Formation energy and maximum atomic spin moment of crystals of space group R-3m that contain tin

For 8 crystals of space group R-3m that contain tin the formation energy and maximum atomic spin moment were computed with PBEsol, using GPAW, and the results are listed below. The average atomic mass is just a consequence of the composition, so it is not an output of the calculations.

| crystal | mean atomic mass (u) | formation energy (eV/atom) | max. spin moment of an atom (μB) |
|---|---|---|---|
| Fe6AuSn4 | 92 | 0.11 | 2.139 |
| Fe6CuSn4 | 79 | 0.09 | 2.116 |
| Fe6AgSn4 | 83 | 0.10 | 2.113 |
| Fe6PdSn4 | 83 | 0.02 | 2.058 |
| VSnO2 | 50 | -1.67 | 1.678 |
| Co3PtSnS2 | 79 | -0.14 | 0.781 |
| Co3Sn2S2 | 68 | -0.45 | 0.325 |
| Ru3Sn2 | 108 | 0.05 | 0.297 |

- At the top end of the maximum atomic spin moment column sits Fe6AuSn4 with 2.139 μB. At the bottom end sits Ru3Sn2 with 0.297 μB.
- The formation energy and the maximum atomic spin moment broadly move together here. A higher formation energy usually means a larger maximum atomic spin moment, though not in every case.
- Ru3Sn2 goes against this. Its formation energy is higher than that of VSnO2 (0.05 eV/atom against -1.67 eV/atom), yet its maximum atomic spin moment is smaller (0.297 μB against 1.678 μB).
- Averaged over the 4 entries that contain iron, the maximum atomic spin moment is 2.107 μB, compared with 0.770 μB for the remaining ones.